Crystals of space group Cm: longitudinal speed of sound, Debye temperature and Poisson's ratio

Below are longitudinal speed of sound, Debye temperature and Poisson's ratio for 18 crystals of space group Cm, as obtained from calculations with MACE-MPA-0 in MACE.

```
crystal       longitudinal speed of sound (km/s)  elastic Debye temperature (K)  Poisson's ratio
Al2Ga3InSb6                                 2.93                         173.80           0.3143
GaInSb2                                     3.68                         205.78           0.2949
MgZn2Te2Se                                  3.79                         213.79           0.3135
Ba2Sr2Si5Sn3                                4.00                         238.43           0.2874
AlGaIn4As6                                  4.16                         237.90           0.3166
Ni3Sn2Sb2                                   4.28                         285.70           0.3031
AlGa3InSbAs4                                4.31                         261.52           0.2923
Al5Ni2CuPtIr                                5.28                         384.89           0.3015
Al5GaAs5P                                   5.98                         369.07           0.3085
MnFe4Ni11                                   6.11                         492.98           0.2881
AlGaIn3N5                                   6.14                         477.19           0.2963
Zr2HfMoC2N2                                 6.19                         483.70           0.2924
MnCo2Ni4PtB8                                6.46                         526.17           0.3388
TaW2Si4Ge2                                  6.47                         525.52           0.2208
Si11Sn                                      6.50                         419.48           0.2788
Zr2Hf3TiN6                                  6.61                         532.26           0.2852
ZrNb2CrN4                                   7.39                         566.61           0.3247
GeB4                                        8.06                         696.68           0.2726
```

Where the Debye temperature is higher, the longitudinal speed of sound is usually higher too. The tendency does not hold for MnFe4Ni11 compared with Si11Sn. With Debye temperature values of 492.98 K and 419.48 K, their longitudinal speeds of sound are 6.11 km/s and 6.50 km/s, so the longitudinal speed of sound of MnFe4Ni11 is lower.